The table below gives mean nearest-neighbour distance, work function and density of states near the Fermi level for 10 films that contain tin, calculated with PBE using the unnamed code.

```
crystal          crystal structure                    film  mean nearest-neighbour distance (Å)  work function (eV)  DOS within 0.2 eV of the Fermi level (states/eV per atom)
InSn(10-10)              NiAs type                  15.9 Å                               3.0770                 4.0                                                      0.574
Ag3Sn(100)                       –  7 Å, Ag at the surface                               2.9791                 4.3                                                      0.324
NbSn2(010)                    Fddd                   9.9 Å                               2.8243                 3.9                                                      0.685
AuPdSn8(100)                  C222                   9.9 Å                               2.7713                 4.2                                                      0.473
Cu2AgSn(100)                     –  7 Å, Cu at the surface                               2.7142                 4.4                                                      0.404
ZnNiSn8(100)                  C222                   9.7 Å                               2.6716                 4.2                                                      0.491
Cu3AuSn4(010)                 C2/m                   8.5 Å                               2.6322                 4.4                                                      0.456
NiCuAgSn(110)                    –  9 Å, Sn at the surface                               2.6311                 4.3                                                      0.462
Al2Ni3Sn(11-20)                  –  8 Å, Sn at the surface                               2.4610                 4.4                                                      0.720
Si3Ge4Sn2C(010)               Imm2                   6.0 Å                               2.3716                 4.8                                                      0.402
```

As a rule, the mean nearest-neighbour distance is smaller where the work function is larger. This is a tendency, not a strict law. Cu2AgSn(100) and NiCuAgSn(110) go against this tendency. Cu2AgSn(100) has the larger work function of the two (4.4 eV against 4.3 eV), yet its mean nearest-neighbour distance (2.7142 Å) is larger than that of NiCuAgSn(110) (2.6311 Å).